Ionisation energy and minimum direct gap of sheets that contain tellurium

The table lists the ionisation energy and minimum direct gap of 10 sheets that contain tellurium, calculated with r2SCAN in VASP 6.6.1. Structures: relaxed with PBE+D3(BJ) before these calculations.

```
crystal,form,ionisation energy (eV),minimum direct gap (eV)
Sb2Te3,3 layers,4.5,0.31
PtTe2,"turned 180°, Te over Te",4.7,0.73
MoTeSe,4 layers,5.0,1.39
In2Te5,2 layers,5.2,1.27
BiSb3Te2Se4,2 layers,5.3,0.70
InTe,"parallel, Te over Te",5.4,1.70
Sc2Te3,3 layers,5.5,1.27
Bi2Te3,single layer,5.6,1.52
Ga4TeSe3,2 layers,5.7,1.63
Bi2TeSe2,single layer,6.2,1.71
```

Crystals with a larger minimum direct gap mostly have a higher ionisation energy as well. MoTeSe goes against this: its minimum direct gap is larger than that of BiSb3Te2Se4 (1.39 eV against 0.70 eV), yet its ionisation energy is lower (5.0 eV against 5.3 eV). InTe and Bi2Te3 likewise run against the trend, since the minimum direct gap of InTe is larger, 1.70 eV compared with 1.52 eV, while its ionisation energy is lower, 5.4 eV compared with 5.6 eV. Mean ionisation energy: 5.7 eV for the 3 crystals that contain bismuth, 5.1 eV for the rest.